### Lattice parameter a and density of crystals of space group Pa-3

The table below collects the lattice parameter a and density for 9 crystals of space group Pa-3, computed with SevenNet-0 in SevenNet. One column doesn't come from the calculations at all. The mean atomic mass follows directly from each formula.

| crystal | mean atomic mass (u) | a (Å) | density (g/cm³) |
|---|---|---|---|
| SnO2 | 50 | 5.176 | 7.22 |
| RuS2 | 55 | 5.657 | 6.06 |
| PdS2 | 57 | 5.916 | 5.47 |
| CuBr | 72 | 6.910 | 5.78 |
| CoSe2 | 72 | 5.853 | 7.18 |
| PtP2 | 86 | 5.753 | 8.96 |
| PdSe2 | 88 | 6.242 | 7.22 |
| PdSb2 | 117 | 6.574 | 8.18 |
| PdTe2 | 121 | 6.691 | 8.02 |

If we look down the lattice parameter a column, CuBr has the largest lattice parameter a, 6.910 Å, while SnO2 has the smallest lattice parameter a, 5.176 Å. Most of the time, the crystal with the higher mean atomic mass is also the one with the larger lattice parameter a. Not every pair fits. With 88 u, PdSe2 has a higher mean atomic mass than CuBr (72 u), and still its lattice parameter a of 6.242 Å is smaller than that of CuBr, 6.910 Å. If we take just the 4 crystals that contain palladium, their lattice parameter a averages 6.356 Å, against 5.870 Å for the other crystals. For PdS2 5.916 Å, PdSe2 6.242 Å, PdTe2 6.691 Å, where one element steps down a group, the lattice parameter a increases from each crystal to the next.